This covers 21 films that contain tellurium. The surface energy and mean nearest-neighbour distance in the table were all obtained from PET-OMAD-S calculations in UPET 0.3.1.

```
crystal,crystal structure,film,surface energy (J/m²),mean nearest-neighbour distance (Å)
SnPbTeS(11-20),R3m,8.8 Å,0.28,2.75
CaMgTe2(11-20),P3m1,9.5 Å,0.29,2.81
ZrSiTe(100),P4/nmm,14.9 Å,1.48,2.74
ZrTe(11-20),WC type,7.6 Å,1.14,2.85
ZnCdTeSe(11-20),R3m,4.3 Å,0.27,2.48
GeSnTe2(11-20),C2/m,8.6 Å,0.30,2.82
CdSnTe2(11-20),R-3m,6.7 Å,0.45,2.91
YTeF(11-20),R-3m,8.2 Å,0.45,2.55
PtTeSe(10-10),P-3m1,6.8 Å,0.53,2.56
CdPbTeSe(11-20),R3m,8.5 Å,0.29,2.73
RhTe2(100),Pnnm,8.1 Å,0.99,2.55
Sn3Te2Se(11-20),P-3m1,8.9 Å,0.30,2.87
GaCuTe2(110),I-42d,6.4 Å,0.33,2.54
Be2Cd2HgTe5(11-20),R3m,8.6 Å,0.17,2.58
GeSb2Te2Se2(11-20),R-3m,8.5 Å,0.30,2.67
Zr5Te4(110),I4/m,15.2 Å,0.59,2.91
ZnSnTeSe(11-20),R3m,10.2 Å,0.26,2.55
Na2CdSnTe4(100),I-42m,12.3 Å,0.16,2.93
MgCdTe2(11-20),R3m,11.6 Å,0.30,2.76
SnPbTe2(110),P4/mmm,13.0 Å,0.19,3.01
MgCdHgTe3(010),Imm2,4.6 Å,0.22,2.74
```

Of all the crystals listed, ZrSiTe(100) has the highest surface energy and Na2CdSnTe4(100) the lowest surface energy: 1.48 J/m² and 0.16 J/m², respectively. I don't see any clear relation between the mean nearest-neighbour distance and the surface energy in this table.

Averaged over the 3 crystals that contain zirconium, the surface energy is 1.07 J/m², compared with 0.34 J/m² for the others. A similar mean nearest-neighbour distance doesn't mean a similar surface energy here. ZrTe(11-20) and Sn3Te2Se(11-20) have 2.85 Å and 2.87 Å, but 1.14 J/m² and 0.30 J/m².